Table of longitudinal speed of sound, lattice parameter c and Young's modulus for 7 crystals of space group Pmmm that contain gallium. The calculations were done in MACE with MACE-MPA-0.

| crystal | longitudinal speed of sound (km/s) | c (Å) | Young's modulus (GPa) |
|---|---|---|---|
| ScNbGa2 | 5.4 | 5.81 | 146 |
| TiMnGa2 | 5.3 | 5.54 | 147 |
| ScVGa2 | 5.1 | 5.67 | 127 |
| ScZrGa2 | 5.1 | 6.13 | 126 |
| ScTaGa2 | 4.8 | 5.81 | 155 |
| Mn2GaPt | 4.4 | 5.44 | 163 |
| Hf2GaPt | 3.8 | 6.11 | 127 |

Of all crystals in the table, ScZrGa2 has the largest lattice parameter c (6.13 Å) and Mn2GaPt the smallest lattice parameter c (5.44 Å). Lattice parameter c and Young's modulus tend to move in opposite directions here: where the lattice parameter c is larger, the Young's modulus is mostly lower. Compare ScNbGa2 with ScVGa2: lattice parameter c is 5.81 Å and 5.67 Å, Young's modulus is 146 GPa and 127 GPa. So ScNbGa2 has the larger lattice parameter c but the higher Young's modulus.